**Calculated density, longitudinal speed of sound, transverse speed of sound and bulk modulus of crystals that contain platinum**

This table holds calculated density, longitudinal speed of sound, transverse speed of sound and bulk modulus for 15 crystals that contain platinum. The calculations used PBEsol and were run in the unnamed code.

| crystal | density (g/cm³) | longitudinal speed of sound (km/s) | transverse speed of sound (km/s) | bulk modulus (GPa) |
|---|---|---|---|---|
| Li2PtO2 (Immm) | 7.713 | 4.561 | 2.45 | 98.9 |
| Th2Al5Pt (Amm2) | 8.087 | 4.258 | 2.04 | 101.7 |
| NiPtAs4 (P2_1/c) | 9.171 | 5.185 | 2.92 | 142.0 |
| Al2NiPt (I4/mmm) | 9.703 | 5.002 | 2.23 | 178.4 |
| LaPtSb (P-6m2) | 10.223 | 3.697 | 1.77 | 96.9 |
| Cd8CuPt3 (Pm-3m) | 10.331 | 3.181 | 1.09 | 88.2 |
| PtSn2 (fluorite) | 10.667 | 3.647 | 1.59 | 105.9 |
| NiCu2Pt (P4/mmm) | 13.088 | 4.843 | 2.31 | 213.6 |
| NaPt2 (cubic Laves) | 13.124 | 4.322 | 2.43 | 141.7 |
| NiPtMo2 (Pmm2) | 13.296 | 5.836 | 3.09 | 283.8 |
| Ti2Co3PtIr2 (C2/m) | 13.776 | 5.923 | 3.39 | 272.6 |
| Ta3AgPtW3 (Pmmm) | 17.760 | 4.484 | 2.07 | 255.9 |
| TaAgPt3 (Cm) | 18.626 | 4.457 | 2.24 | 245.2 |
| NiPt3W (Cm) | 19.405 | 4.836 | 2.47 | 295.7 |
| TaPt5 (C2/m) | 20.952 | 4.526 | 2.26 | 286.3 |

Ti2Co3PtIr2 has the highest transverse speed of sound in the table, at 3.39 km/s. Cd8CuPt3 has the lowest, at 1.09 km/s. Crystals with a higher longitudinal speed of sound mostly have a higher transverse speed of sound as well.

The tendency does not hold for Al2NiPt and NaPt2. Here Al2NiPt has the higher longitudinal speed of sound, 5.002 km/s against 4.322 km/s, but a lower transverse speed of sound, 2.23 km/s against 2.43 km/s. Another case is NiCu2Pt compared with Li2PtO2. NiCu2Pt has the higher longitudinal speed of sound of the two, 4.843 km/s, while Li2PtO2 has 4.561 km/s. However, the transverse speed of sound of NiCu2Pt is 2.31 km/s, which is lower than the value for Li2PtO2, 2.45 km/s.